## Volume per atom, density and band gap of crystals that contain phosphorus

The volume per atom, density and band gap were calculated for 11 crystals that contain phosphorus. The method is PBE+D3. The program is GPAW 26.7.0. Note on the mean atomic mass: it is taken from the formula. It was not calculated.

| crystal | structure | mean atomic mass (u) | volume per atom (Å³) | density (g/cm³) | band gap (eV) |
|---|---|---|---|---|---|
| Al2GaP3 | Imm2 | 36.1 | 20.7 | 2.9 | 1.6 |
| AlGa4P5 | Imm2 | 46.1 | 20.9 | 3.7 | 1.6 |
| GaP | R-3m | 50.3 | 21.0 | 4.0 | 0.8 |
| Al2AsP | P-4m2 | 40.0 | 21.8 | 3.0 | 1.5 |
| Ga2AsP | P2_1/m | 61.3 | 22.4 | 4.6 | 0.5 |
| GaInP2 | R3m | 61.6 | 23.3 | 4.4 | 0.6 |
| Al2SbP | P-4m2 | 51.7 | 24.7 | 3.5 | 0.6 |
| InP | wurtzite | 72.9 | 25.8 | 4.7 | 0.6 |
| InP | zinc blende | 72.9 | 25.8 | 4.7 | 0.6 |
| Ga4Bi2SbP | I-42m | 106.2 | 28.3 | 6.2 | 0.0 |
| Ca2PI | R-3m | 59.5 | 29.1 | 3.4 | 1.6 |

The density is highest for Ga4Bi2SbP (6.2 g/cm³) and lowest for Al2GaP3 (2.9 g/cm³). The density and the mean atomic mass tend to rise together. A higher density mostly goes with a higher mean atomic mass. One exception is AlGa4P5. It has a higher density than Ca2PI (3.7 g/cm³ against 3.4 g/cm³), but a lower mean atomic mass (46.1 u against 59.5 u). Why is Ca2PI less dense than AlGa4P5 although its atoms are heavier? Its atoms take more room: 29.1 Å³ against 20.9 Å³. Density is mean atomic mass over volume per atom, so this decides it.